Crystals of three elements: maximum atomic spin moments

Here we list 10 crystals of three elements together with their maximum atomic spin moments. The values are results of PBE calculations that we run in VASP 6.6.1. A relaxation with PBEsol provides the crystal structures for these calculations. The mean atomic mass is not a calculated result. It follows from the formula.

```
crystal	structure	max. spin moment of an atom (μB)	mean atomic mass (u)
ZrTiSe4	P4/mmm	0.508	76
CoRuSi2	P2_1	0.686	54
Cs2CuF4	I4/mmm	0.710	58
ZnNi2O4	spinel	0.774	35
Ta5V5N12	P321	0.946	60
Co2NiO4	spinel	1.283	34
FeMoB2	Pmc2_1	1.459	43
LuVIn	Fmm2	2.135	114
KCrF3	I4/mcm	3.763	30
MnHgTe2	Pmmm	4.123	128
```

MnHgTe2 shows the largest maximum atomic spin moment in the table, at 4.123 μB, while ZrTiSe4 has the smallest, at 0.508 μB. Sorting by mean atomic mass does not bring the maximum atomic spin moment values into any clear order.